**Ionisation energy, minimum direct gap and electron affinity for a set of films that contain sodium**

This section reports the ionisation energy, minimum direct gap and electron affinity of 12 films that contain sodium. The values were computed at the HSE06@PBE level using GPAW 26.7.0. The geometries used here come from an earlier relaxation with PBEsol.

| crystal | crystal structure | film | ionisation energy (eV) | minimum direct gap (eV) | electron affinity (eV) |
|---|---|---|---|---|---|
| NaF(001) | rock salt | 6.9 Å | 8.6 | 7.7 | 0.94 |
| Na2HF(110) | P4/mmm | 9.4 Å | 5.2 | 4.7 | 0.69 |
| NaH(001) | rock salt | 21.6 Å | 4.9 | 4.6 | 0.82 |
| Na3Li2I5(110) | – | 11 Å, Li at the surface | 6.6 | 4.1 | 2.45 |
| NaLaO2(001) | I4_1/amd | 11.4 Å | 4.3 | 3.3 | 0.98 |
| Na2O(111) | antifluorite | 12.8 Å | 4.3 | 3.0 | 1.32 |
| KNaSe(110) | half-Heusler | 10.3 Å | 4.5 | 2.8 | 1.75 |
| NaInTeSe(100) | C2/m | 12.0 Å | 6.2 | 2.4 | 3.81 |
| NaLiS2(010) | C2/m | 6.9 Å | 5.2 | 2.3 | 3.21 |
| NaBiSe2(11-20) | R3m | 9.8 Å | 5.7 | 2.1 | 3.63 |
| NaSb(001) | P2_1/c | 5.5 Å | 3.9 | 1.7 | 2.25 |
| NaGaTe2(101) | I4/mcm | 15.5 Å | 5.3 | 1.4 | 4.03 |

The minimum direct gap ranges from 1.4 eV for NaGaTe2(101) to 7.7 eV for NaF(001). Where the minimum direct gap is larger, the electron affinity is mostly smaller. NaInTeSe(100) and NaSb(001) run against this tendency. NaInTeSe(100) has the larger minimum direct gap (2.4 eV against 1.7 eV), yet its electron affinity is larger (3.81 eV against 2.25 eV).